Calculations with EAM, carried out in LAMMPS 22 Jul 2025, provided the bulk modulus, shear modulus and transverse speed of sound of the 19 crystals of space group Cmmm given in the table.

| crystal | bulk modulus (GPa) | shear modulus (GPa) | transverse speed of sound (km/s) |
|---|---|---|---|
| TiMo7 | 234 | 107.4 | 3.374 |
| TiTaMo4 | 221 | 98.8 | 3.070 |
| Fe7Ni | 165 | 72.8 | 3.022 |
| CoNi2Cu | 168 | 75.6 | 2.913 |
| TaW4Mo3 | 279 | 129.8 | 2.885 |
| CoNiCu2 | 146 | 68.1 | 2.763 |
| FeCoNi2 | 164 | 65.3 | 2.743 |
| Fe4Co3Pd | 186 | 65.9 | 2.714 |
| Fe2Ni9Pt | 179 | 72.4 | 2.638 |
| Ni3Pd | 156 | 62.0 | 2.525 |
| Co3Pd | 175 | 58.6 | 2.475 |
| TaW | 248 | 104.6 | 2.406 |
| CoNi2Pt | 200 | 63.4 | 2.183 |
| ZrTa | 148 | 52.2 | 2.164 |
| CuPd3 | 179 | 49.8 | 2.105 |
| Ni2PdPt | 198 | 56.1 | 2.029 |
| Fe7NiPt8 | 213 | 56.8 | 1.868 |
| Fe2CoPt | 171 | 43.9 | 1.857 |
| AuPd3 | 182 | 41.1 | 1.712 |

With 129.8 GPa, TaW4Mo3 has the highest shear modulus of all crystals in the table, whereas the shear modulus of AuPd3 is lowest, at 41.1 GPa. In general, a higher transverse speed of sound is accompanied by a higher shear modulus. One deviation from the trend is found when CoNiCu2 is compared with TaW: with a higher transverse speed of sound (2.763 km/s against 2.406 km/s), CoNiCu2 nevertheless has a shear modulus that is lower (68.1 GPa against 104.6 GPa). The tendency is also not followed by TiTaMo4 and TaW4Mo3. A higher transverse speed of sound is computed for TiTaMo4 (3.070 km/s) than for TaW4Mo3 (2.885 km/s), whereas the shear modulus of TiTaMo4, 98.8 GPa, is lower than that of TaW4Mo3, 129.8 GPa. When the crystals are divided according to whether they contain molybdenum, the mean shear modulus is 112.0 GPa for the 3 that do and 63.0 GPa for those that do not. A similar transverse speed of sound does not imply a similar shear modulus, as the comparison of CoNi2Cu (2.913 km/s, 75.6 GPa) with TaW4Mo3 (2.885 km/s, 129.8 GPa) shows.